# Calculated maximum zone-centre phonon frequency without LO shift, formation energy and volume per atom of crystals of space group P4mm

Listed below are 9 crystals of space group P4mm with their maximum zone-centre phonon frequency without LO shift, formation energy and volume per atom, all calculated with rev-vdW-DF2 using VASP.

| crystal | max. phonon at Γ, no LO shift (cm⁻¹) | formation energy (eV/atom) | volume per atom (Å³) |
|---|---|---|---|
| Al2TlPC | 609.3 | 0.049 | 19.89 |
| PtGeO2 | 598.6 | -0.554 | 13.94 |
| GeSnO2 | 462.1 | -1.327 | 16.01 |
| LiAsO2 | 593.8 | -1.450 | 12.20 |
| SrSnO2 | 362.7 | -2.125 | 16.94 |
| CaSnO2 | 456.9 | -2.154 | 17.52 |
| Ge4TeSe3 | 195.5 | -0.197 | 24.07 |
| CdSnS2 | 283.1 | -0.370 | 24.44 |
| MgTiO3 | 805.4 | -2.951 | 12.46 |

The maximum zone-centre phonon frequency without LO shift ranges from 195.5 cm⁻¹ for Ge4TeSe3 to 805.4 cm⁻¹ for MgTiO3. A higher maximum zone-centre phonon frequency without LO shift mostly goes with a smaller volume per atom in this table.

The tendency does not hold for Al2TlPC and GeSnO2. Although Al2TlPC has a higher maximum zone-centre phonon frequency without LO shift, 609.3 cm⁻¹ against 462.1 cm⁻¹, its volume per atom of 19.89 Å³ is larger than the 16.01 Å³ of GeSnO2. The maximum zone-centre phonon frequency without LO shift is almost equal for Al2TlPC and PtGeO2, at 609.3 cm⁻¹ and 598.6 cm⁻¹. Their volumes per atom differ clearly, at 19.89 Å³ and 13.94 Å³.